The Fermi velocity, density of states near the Fermi level and formation energy given here for 6 crystals of three elements are results of PBE calculations run in GPAW. Unlike the other columns, the mean atomic mass is not calculated but taken from the formula.

| crystal | structure | mean Fermi velocity (×10⁵ m/s) | DOS within 0.2 eV of the Fermi level (states/eV per atom) | formation energy (eV/atom) | mean atomic mass (u) |
|---|---|---|---|---|---|
| TiAlCo | P3m1 | 1.465 | 1.1 | -0.131 | 44.6 |
| AlCoAg | R3m | 3.317 | 0.7 | 0.044 | 64.6 |
| VMoS2 | P-3m1 | 4.344 | 0.8 | -0.627 | 52.8 |
| MnNi2Sn | Heusler | 4.534 | 0.6 | -0.160 | 72.8 |
| Y2ZnPt | P4/mmm | 4.569 | 0.6 | -0.792 | 109.6 |
| AuPt2Sn | Heusler | 8.804 | 0.5 | -0.186 | 176.5 |

AlCoAg has the highest formation energy in the set, 0.044 eV/atom, while Y2ZnPt has the lowest formation energy, -0.792 eV/atom. In general, the formation energy is lower where the Fermi velocity is higher. AlCoAg and TiAlCo are one exception to this tendency: AlCoAg has the higher Fermi velocity (3.317 ×10⁵ m/s against 1.465 ×10⁵ m/s), yet its formation energy is higher (0.044 eV/atom against -0.131 eV/atom). The Fermi velocity is almost equal for MnNi2Sn and Y2ZnPt, at 4.534 ×10⁵ m/s and 4.569 ×10⁵ m/s. Their formation energies differ clearly, at -0.160 eV/atom and -0.792 eV/atom.